**Formation energies of crystals that contain mercury**

For 16 crystals that contain mercury, the formation energies were calculated with PBEsol in Quantum ESPRESSO 7.5, and the results are collected below. The column with the mean atomic mass comes from the formula of each crystal, not from the calculations.

```
crystal     structure  formation energy (eV/atom)  mean atomic mass (u)
Hg6Mo           Fm-3m                      0.1722                 185.6
HgSe           P3_121                     -0.1050                 139.8
AlHg2Pd            Pm                     -0.2252                 133.6
Hg5TeS4         I-4m2                     -0.1499                 125.9
Ag3Hg3P2         Pmmm                      0.3696                 123.4
Cd3HgSe4          R3m                     -0.4642                 106.7
ZnHgAsBr          R3m                     -0.2672                 105.2
Au2HgGeS4       I-42m                     -0.0989                  99.4
HgP2         P6_3/mmc                      0.0348                  87.5
ZnHgS2         P6_3mc                     -0.4629                  82.5
Hg3PClO4        P2_13                     -1.1896                  81.4
Hg2GePbO6         R32                     -0.8457                  77.7
NaHgF2           R-3m                     -1.7434                  65.4
MgZn3Hg2O6         C2                     -1.2227                  59.8
MgZn4HgO6          Cm                     -1.4273                  48.5
Mg3Zn2HgO6         C2                     -1.8497                  41.7
```

At 0.3696 eV/atom, the formation energy of Ag3Hg3P2 is the highest in the table. At the other end stands Mg3Zn2HgO6, whose formation energy of -1.8497 eV/atom is the lowest. On the whole, the formation energy is higher where the mean atomic mass is higher, although the rule is not strict.

Not every pair fits, however. Compared with HgP2, AlHg2Pd has the higher mean atomic mass, 133.6 u against 87.5 u, and still its formation energy of -0.2252 eV/atom is lower than the 0.0348 eV/atom of HgP2. The same departure appears when HgSe is set against Ag3Hg3P2, since HgSe has the higher mean atomic mass of the two (139.8 u versus 123.4 u) while its formation energy is lower, at -0.1050 eV/atom as opposed to 0.3696 eV/atom. Among the crystals, 3 contain magnesium. Their formation energy averages -1.4999 eV/atom, while that of the others averages -0.3827 eV/atom.